Computed density of states near the Fermi level and net spin moment per atom of crystals of space group I4/mcm

Below are density of states near the Fermi level and net spin moment per atom of 6 crystals of space group I4/mcm. They come from r2SCAN calculations run in VASP 6.6.1.

| crystal | DOS within 0.2 eV of the Fermi level (states/eV per atom) | net moment per atom (μB) |
|---|---|---|
| Co2Ir | 0.93 | 1.6 |
| Fe2B | 0.47 | 1.5 |
| Co2Ru | 0.68 | 1.4 |
| Co2B | 0.48 | 0.9 |
| SrRuO3 | 0.25 | 0.4 |
| VCdO3 | 0.35 | 0.2 |

As a tendency, a higher density of states near the Fermi level goes with a larger net spin moment per atom. Co2Ru and Fe2B go against the tendency. The density of states near the Fermi level is higher for Co2Ru, at 0.68 states/eV per atom against 0.47 states/eV per atom. Its net spin moment per atom is still smaller, at 1.4 μB against 1.5 μB. The mean density of states near the Fermi level is 0.70 states/eV per atom among the 3 crystals that contain cobalt. It is 0.36 states/eV per atom among the others.